# Calculated density and maximum zone-centre phonon frequency without LO shift of crystals of three elements

The table lists density and maximum zone-centre phonon frequency without LO shift for 10 crystals of three elements, calculated with PBEsol in CP2K. The column for mean atomic mass is computed from the formula alone.

```
crystal       structure  density (g/cm³)  mean atomic mass (u)  max. phonon at Γ, no LO shift (cm⁻¹)
CaAuAs     half-Heusler              7.5                   104                                   214
CaCu4Sb12          Im-3              6.7                   103                                   182
PdSnBr6             R-3              5.1                    88                                   224
InBiN2           P4/mmm              9.6                    88                                   275
GaAuS2            I-42d              6.6                    83                                   346
K3IBr2            P-6m2              2.9                    67                                   156
VNiAs      half-Heusler              7.1                    62                                   255
CoIrSi4          P4/mmm              7.2                    61                                   410
BaCdF4             R-3m              5.5                    54                                   333
YScN2            P4/mmm              5.2                    40                                   533
```

The highest maximum zone-centre phonon frequency without LO shift in the table belongs to YScN2 (533 cm⁻¹), the lowest to K3IBr2 (156 cm⁻¹). The data show a tendency for maximum zone-centre phonon frequency without LO shift to decrease as mean atomic mass increases: entries with a higher mean atomic mass mostly have a lower maximum zone-centre phonon frequency without LO shift. Compared with K3IBr2, PdSnBr6 has a higher mean atomic mass (88 u against 67 u) but a higher maximum zone-centre phonon frequency without LO shift (224 cm⁻¹ against 156 cm⁻¹), contrary to the tendency. A second exception is GaAuS2 against VNiAs: the mean atomic mass of GaAuS2 is higher (83 u against 62 u), yet its maximum zone-centre phonon frequency without LO shift is higher (346 cm⁻¹ against 255 cm⁻¹). With almost equal mean atomic mass values, 62 u for VNiAs and 61 u for CoIrSi4, the two differ clearly in maximum zone-centre phonon frequency without LO shift: 255 cm⁻¹ against 410 cm⁻¹.